We consider 16 point defects in crystals that contain nickel. Their density of states near the Fermi level and maximum atomic spin moment were calculated with Quantum ESPRESSO 7.5 at the PBEsol level and are listed below.

```
crystal,crystal structure,defect,DOS within 0.4 eV of the Fermi level (states/eV per atom),max. spin moment of an atom (μB)
Ni,hcp,6.25% Cu,1.6,0.7
CoNiSi,half-Heusler,"Mn-doped, cell of 24 atoms",1.2,1.2
FeNi6Pt,P4/mmm,"Pd-doped, cell of 32 atoms",1.2,2.8
MnFeCo3Ni3,R-3m,"Fe-on-Mn antisite, cell of 32 atoms",1.1,2.8
FeCo2Ni,P4/mmm,25% Al,1.0,2.6
FeNi,WC type,"Ni-on-Fe antisite, cell of 36 atoms",1.0,2.5
Co2NiPt,P3m1,25% Fe,0.9,2.7
Fe3Co2Ni,P4/mmm,"Fe vacancy (next to 8 Co and 6 Fe), cell of 23 atoms",0.9,2.7
AlNi3,Cu3Au type,"C interstitial, cell of 33 atoms",0.9,0.0
Fe3NiB4,Pm,12.5% C,0.7,0.9
Mn2CoNiP2,P2_1/m,25% Fe,0.6,2.3
Al2CoNi,Cmmm,"Ga-doped, +0.5% biaxial strain in the (001) plane, cell of 32 atoms",0.5,0.2
Al3CoNiIr,P4mm,16.7% Ge,0.4,0.5
Al4CoNiRu2,R-3m,"Co-on-Al antisite (14-fold site), cell of 32 atoms",0.4,1.9
Li2CoNiO4,Imma,"Cd-doped, cell of 32 atoms",0.3,0.6
MgNiH2,P4/mmm,"Mn-doped, +1% biaxial strain in the (001) plane, cell of 32 atoms",0.2,3.1
```

In this table, the density of states near the Fermi level and the maximum atomic spin moment show no clear relation.